## Computed Young's modulus, density, Poisson's ratio and bulk modulus of crystals of two elements

Listed below are 7 crystals of two elements. For each, the Young's modulus, density, Poisson's ratio and bulk modulus were calculated with PBEsol, using the unnamed code.

| crystal | Young's modulus (GPa) | density (g/cm³) | Poisson's ratio | bulk modulus (GPa) |
|---|---|---|---|---|
| ScIn3 (Cu3Au type) | 71.24 | 7.33 | 0.3189 | 65.5 |
| CdP2 (I4_122) | 72.01 | 4.46 | 0.2789 | 54.3 |
| AuPt (CsCl type) | 98.66 | 20.32 | 0.4263 | 223.2 |
| Si7Pb (Pm) | 108.61 | 3.82 | 0.2707 | 79.0 |
| AlCu3 (Cu3Au type) | 145.68 | 7.54 | 0.3409 | 152.6 |
| Al2Ru (Pnma) | 225.82 | 6.21 | 0.2830 | 173.4 |
| MnFe3 (Fm-3m) | 278.52 | 8.61 | 0.3070 | 240.5 |

A higher Poisson's ratio tends to go with a higher density. The rule does not hold for every pair. ScIn3 and MnFe3 form an exception. The Poisson's ratio of ScIn3 is 0.3189, against 0.3070 for MnFe3. The density of ScIn3 is 7.33 g/cm³, which is lower than the 8.61 g/cm³ of MnFe3.